The band gaps of crystals that contain nitrogen

Here are 8 crystals that contain nitrogen with their band gaps. None of these numbers were measured. They come from G0W0@HSE06 calculations run in VASP 6.6.1. The crystal structures were relaxed beforehand with a different method, HSE06. The mean atomic mass is not a calculated result. It follows directly from each formula.

| crystal | mean atomic mass (u) | band gap (eV) |
|---|---|---|
| YN (rock salt) | 51.5 | 1.1 |
| Sc2InN3 (C2/c) | 41.1 | 2.6 |
| Sc2GaN3 (C2/c) | 33.6 | 2.1 |
| Sc2AlN3 (I4/mmm) | 26.5 | 1.3 |
| ZnCN2 (R-3m) | 26.4 | 4.4 |
| MgZn3C4N8 (R-3m) | 23.8 | 4.4 |
| Mg3ZnC4N8 (R-3m) | 18.6 | 5.2 |
| MgCN2 (R-3m) | 16.1 | 6.7 |

At the top for band gap stands MgCN2, with 6.7 eV. At the bottom stands YN, with 1.1 eV. As a rule, the mean atomic mass goes down as the band gap goes up. It is a tendency, not a law. Sc2InN3 and Sc2AlN3 go against the trend. The band gap is 2.6 eV for Sc2InN3 and 1.3 eV for Sc2AlN3. But the mean atomic mass is 41.1 u for Sc2InN3 and 26.5 u for Sc2AlN3, so it is higher for Sc2InN3. Group the crystals by whether they contain carbon. The 4 that do have a mean band gap of 5.2 eV. The others have 1.8 eV.